**Distance to the site's neighbours and change in volume per atom for a set of tellurium-doped crystals**

The table lists the distance to the site's neighbours and change in volume per atom of 13 tellurium-doped crystals, calculated with SevenNet-l3i5+D3(BJ) in SevenNet.

```
crystal	crystal structure	defect	mean distance to neighbours (Å)	change in volume (%)
BaIF	P4/nmm	Te-doped, cell of 24 atoms	4.019	0.1
Bi2SeO2	I4/mmm	Te-doped, cell of 25 atoms	3.560	1.5
BiI	C2/m	Te-doped, cell of 24 atoms	2.988	-1.7
Sb4AsPS4	Cm	Te-doped, cell of 30 atoms	2.943	2.3
GaIn7Sb7As	Cm	Te-doped, cell of 32 atoms	2.921	0.2
SbI3	R-3	Te-doped, cell of 32 atoms	2.873	-0.3
Li3Bi	Fm-3m	Te-doped, cell of 32 atoms	2.860	0.1
HgSe	P3_221	Te-doped, cell of 24 atoms	2.709	1.3
WSeS	P-6m2	Te-doped, cell of 48 atoms	2.708	0.8
MoSe2	P6_3/mmc	Te-doped, cell of 24 atoms	2.689	1.2
NiIBr	R3m	Te-doped, cell of 24 atoms	2.577	-1.3
CuI	P3m1	Te-doped, cell of 36 atoms	2.541	-0.6
Cu3PS4	Pmn2_1	Te-doped, cell of 32 atoms	2.498	2.5
```

The distance to the site's neighbours gives no clear guide to the change in volume per atom here. Compare Te-doped Sb4AsPS4 (distance to the site's neighbours 2.943 Å, change in volume per atom 2.3 %) with Te-doped GaIn7Sb7As (distance to the site's neighbours 2.921 Å, change in volume per atom 0.2 %): close in distance to the site's neighbours, clearly apart in change in volume per atom.